**Crystals of space group R-3m with their computed net spin moment per atom and density of states near the Fermi level**

Here you will find 7 crystals of space group R-3m with their net spin moment per atom and density of states near the Fermi level, each value calculated using PBE as implemented in VASP.

| crystal | net moment per atom (μB) | DOS within 0.2 eV of the Fermi level (states/eV per atom) |
|---|---|---|
| Al3Co | 0.14 | 0.5 |
| KTiS2 | 0.24 | 0.4 |
| FeAg2O2 | 0.26 | 0.7 |
| La2Al3Fe | 0.36 | 0.9 |
| Ni3Pd2 | 0.53 | 1.7 |
| FePt | 1.61 | 0.8 |
| Mn3Fe5Pt2 | 1.84 | 1.5 |

There is a general tendency for a larger net spin moment per atom to go with a higher density of states near the Fermi level. Do not expect it to hold for every pair. There are exceptions, KTiS2 among them. Its net spin moment per atom (0.24 μB) is larger than that of Al3Co (0.14 μB), while its density of states near the Fermi level (0.4 states/eV per atom) is lower than that of Al3Co (0.5 states/eV per atom). Of all entries, Mn3Fe5Pt2 has the largest net spin moment per atom (1.84 μB) and Al3Co has the smallest net spin moment per atom (0.14 μB). If you separate out the 4 crystals that contain iron, their mean net spin moment per atom comes to 1.02 μB. The remaining crystals have a mean of 0.30 μB.